Crystals of space group P6_3/mmc that contain carbon: calculated mean nearest-neighbour distance, lattice parameter c, elastic constant C12 and elastic constant C33

Below are calculated values of the mean nearest-neighbour distance, lattice parameter c, elastic constant C12 and elastic constant C33 for 6 crystals of space group P6_3/mmc that contain carbon, obtained with PBEsol in GPAW.

| crystal | mean nearest-neighbour distance (Å) | c (Å) | C12 (GPa) | C33 (GPa) |
|---|---|---|---|---|
| ScAl3C3 | 2.061 | 16.6482 | 111 | 314 |
| Ti3GaC2 | 2.208 | 18.1452 | 89 | 314 |
| TiNb2AlC2 | 2.265 | 18.7484 | 109 | 340 |
| Ti3SiC2 | 2.193 | 17.5953 | 96 | 372 |
| TiAlMo2C2 | 2.218 | 18.6378 | 157 | 388 |
| AlW3C2 | 2.228 | 18.5507 | 171 | 400 |

Of all the crystals listed, AlW3C2 has the highest elastic constant C12 (171 GPa) and Ti3GaC2 the lowest (89 GPa). On the whole, crystals with a higher elastic constant C33 also tend to have a higher elastic constant C12, although the trend is not without exceptions. Ti3SiC2 and ScAl3C3 go against this tendency: with an elastic constant C33 of 372 GPa, Ti3SiC2 exceeds ScAl3C3 (314 GPa) in this respect, yet its elastic constant C12, 96 GPa, is lower than that of ScAl3C3, 111 GPa.